## Status of the band gaps calculations for crystals of four elements

I have now computed band gaps for 8 crystals of four elements with r2SCAN, running GPAW 26.7.0, and the results are collected in the following table. I did not relax the structures in this step. They come from an earlier relaxation with PBE. Mean atomic masses follow from the formulas alone. They are not output of the calculations. Calculations of this kind do not show whether all of these crystals can be made, and some of them exist only on paper.

```
crystal      structure  mean atomic mass (u)  band gap (eV)
Mg3CdHg2Te6         Pm                   113           0.86
Zn4GaInOs2        R-3m                   103           0.00
TaNbAsP           Pmm2                    95           0.00
NiRuSiGe            P1                    65           0.00
Sr2SnPbO6         C2/m                    60           1.20
ScAlInN3            Cm                    38           2.14
Al2GaInN4         P3m1                    37           1.42
ScAl2InO6           R3                    31           3.98
```

Averaged over the 3 crystals that contain aluminium, the band gap is 2.51 eV. For the rest it is 0.41 eV. Broadly, a crystal with a higher mean atomic mass has a smaller band gap in these results. I note an exception in Mg3CdHg2Te6 compared with TaNbAsP: its mean atomic mass is higher (113 u versus 95 u), while its band gap is larger (0.86 eV versus 0.00 eV).